We report the defect formation energy and maximum shift of a host atom of 7 boron interstitials. Each value was calculated with MACE-MPA-0, as implemented in MACE 0.3.16.

| crystal | crystal structure | defect | defect formation energy (eV) | max. shift of a host atom (Å) |
|---|---|---|---|---|
| BPO4 | I-4 | B interstitial, cell of 31 atoms | 3.7 | 1.521 |
| AuSn | NiAs type | B interstitial, cell of 33 atoms | 2.4 | 1.085 |
| CoNi3Si8 | Pmmm | B interstitial, cell of 25 atoms | 3.0 | 0.499 |
| ZrTa2C3 | Immm | B interstitial, cell of 31 atoms | 3.2 | 0.441 |
| La4Sb3 | I-43d | B interstitial, cell of 29 atoms | 1.6 | 0.356 |
| NaIn2 | P6/mmm | B interstitial, cell of 37 atoms | 2.2 | 0.111 |
| Nb2CO | P-6m2 | B interstitial, cell of 37 atoms | -0.3 | 0.063 |

Of the crystals in the table, the B interstitial in BPO4 has the largest maximum shift of a host atom (1.521 Å) and the B interstitial in Nb2CO the smallest maximum shift of a host atom (0.063 Å). A higher defect formation energy is, in most cases, accompanied by a larger maximum shift of a host atom. The B interstitial in ZrTa2C3 departs from this trend. Its defect formation energy is higher than that of the B interstitial in AuSn (3.2 eV against 2.4 eV), yet its maximum shift of a host atom is smaller (0.441 Å against 1.085 Å). Each defect is neutral, and its energy refers to exchange of atoms with the pure elements.